## Crystals that contain phosphorus compared by density, formation energy, maximum zone-centre phonon frequency without LO shift and minimum optical phonon frequency

The table lists density, formation energy, maximum zone-centre phonon frequency without LO shift and minimum optical phonon frequency for 8 crystals that contain phosphorus, all calculated with MACE-MPA-0 in MACE.

```
crystal      structure  density (g/cm³)  formation energy (eV/atom)  max. phonon at Γ, no LO shift (cm⁻¹)  min. optical phonon at Γ (cm⁻¹)
GaB6P7             R3m            3.320                      -0.299                                 611.4                               66
Al4As2PN            Cm            3.340                      -0.558                                 567.0                               84
Ga5AsP3N           R3m            4.519                      -0.294                                 533.3                               48
Fe3Ir3AsP2          Pm           12.238                      -0.242                                 375.9                               64
In8Sb3As3P2       P3m1            5.224                      -0.167                                 315.4                               19
In3AsP2           Imm2            4.832                      -0.240                                 309.8                               64
YGaIn2P4          Pmm2            5.107                      -0.316                                 268.2                             -110
TaNbAsP           P3m1            9.650                      -0.751                                 263.4                              117
```

With 12.238 g/cm³, Fe3Ir3AsP2 has the highest density in the table, while GaB6P7 has the lowest, 3.320 g/cm³. Crystals with a higher maximum zone-centre phonon frequency without LO shift mostly have a lower density, though not without exceptions. Against the trend, the density of Fe3Ir3AsP2 (12.238 g/cm³) is higher than that of YGaIn2P4 (5.107 g/cm³), even though the maximum zone-centre phonon frequency without LO shift of Fe3Ir3AsP2 is higher, 375.9 cm⁻¹ against 268.2 cm⁻¹.

In the phonon table, a negative frequency stands for an imaginary one. Any such entry means that the structure is not stable in this form. Whether every crystal here can actually be made is not shown by these calculations. Some are known only on paper.